The following table contains the density and mean nearest-neighbour distance of 10 crystals of space group P3m1 that contain molybdenum. None of the values are measured. They were obtained from calculations with PET-OMAD-S in UPET. The mean atomic mass needs no calculation, since it is determined by the formula of each crystal.

| crystal | density (g/cm³) | mean atomic mass (u) | mean nearest-neighbour distance (Å) |
|---|---|---|---|
| MoSi3C4 | 4.34 | 29 | 1.8995 |
| ZrMoC2 | 6.64 | 53 | 2.1078 |
| HfTiMo2CN3 | 9.51 | 59 | 2.1630 |
| HfTiMoN3 | 9.84 | 61 | 2.1437 |
| Ta2Nb3MoC6 | 10.31 | 67 | 2.2033 |
| Ti2WMoSe2S2 | 8.26 | 75 | 2.4527 |
| ZrHf2MoN4 | 10.95 | 75 | 2.2353 |
| TaW2Mo3N6 | 10.81 | 77 | 1.9673 |
| Ta2NbMoP4 | 9.27 | 84 | 2.4912 |
| WMo | 14.56 | 140 | 2.6852 |

The mean atomic mass and the density tend to rise together: most crystals with a higher mean atomic mass also have a higher density. Not every pair follows this rule. With 84 u against 67 u, Ta2NbMoP4 has a higher mean atomic mass than Ta2Nb3MoC6, but its density is lower: 9.27 g/cm³ compared with 10.31 g/cm³. Despite its heavier atoms, Ta2NbMoP4 has the lower density. Each atom of Ta2NbMoP4 takes up 15.102 Å³, while each atom of Ta2Nb3MoC6 takes up 10.858 Å³, and this difference accounts for the result. The same kind of departure appears when Ti2WMoSe2S2 is compared with HfTiMoN3. At 75 u, the mean atomic mass of Ti2WMoSe2S2 is higher than that of HfTiMoN3, which is 61 u, but the density of Ti2WMoSe2S2, at 8.26 g/cm³, is lower than the value of 9.84 g/cm³ for HfTiMoN3. Ti2WMoSe2S2 has heavier atoms than HfTiMoN3, yet it is less dense. The reason is the volume per atom, which is 15.012 Å³ for Ti2WMoSe2S2 against 10.245 Å³ for HfTiMoN3. The values of density span the interval between MoSi3C4, at 4.34 g/cm³, and WMo, at 14.56 g/cm³. Grouping the table shows a difference in density: a mean of 7.70 g/cm³ for the 4 crystals that contain carbon, and 10.62 g/cm³ for the rest.

Calculations of this kind do not show whether all of these crystals can be made, and some of them exist only on paper.